For 14 crystals that contain silicon, the table gives the mean nearest-neighbour distance and density as calculated with PBEsol in VASP. Only the mean atomic mass is taken directly from the formula.

```
crystal	structure	mean nearest-neighbour distance (Å)	density (g/cm³)	mean atomic mass (u)
Si3GeC2	Cc	1.98	3.79	30.15
Si5Ge2C3	I-4m2	2.01	3.88	32.17
Y2ZrSiO7	Cm	1.86	4.27	37.19
Si3As4	I-43d	2.40	4.44	54.85
TiVSi2	Pmmm	2.54	4.82	38.74
ZrSiGe2O8	Pm	1.87	5.52	32.71
Ti2TaSi6	C222	2.55	5.87	49.47
Ti2CdSi	Pmmm	2.72	6.13	59.06
Co3Si4Ge	R3	2.35	6.26	45.22
NiPdPtSi6	Imm2	2.38	6.52	58.74
ZrHfMoSi6	P2	2.58	6.56	59.35
Ti2CoPtSi2	P2_1/m	2.39	8.28	67.65
LaAu2Si2	I4/mmm	2.62	10.27	117.80
Pd5Pt3Si4	P3m1	2.43	11.43	102.47
```

Where the mean atomic mass is higher, the mean nearest-neighbour distance is mostly larger too. The tendency does not hold for NiPdPtSi6 and TiVSi2: the mean atomic mass of NiPdPtSi6 is higher (58.74 u against 38.74 u), but its mean nearest-neighbour distance, 2.38 Å, is smaller than that of TiVSi2, 2.54 Å. In the table, the largest mean nearest-neighbour distance belongs to Ti2CdSi (2.72 Å) and the smallest mean nearest-neighbour distance to Y2ZrSiO7 (1.86 Å).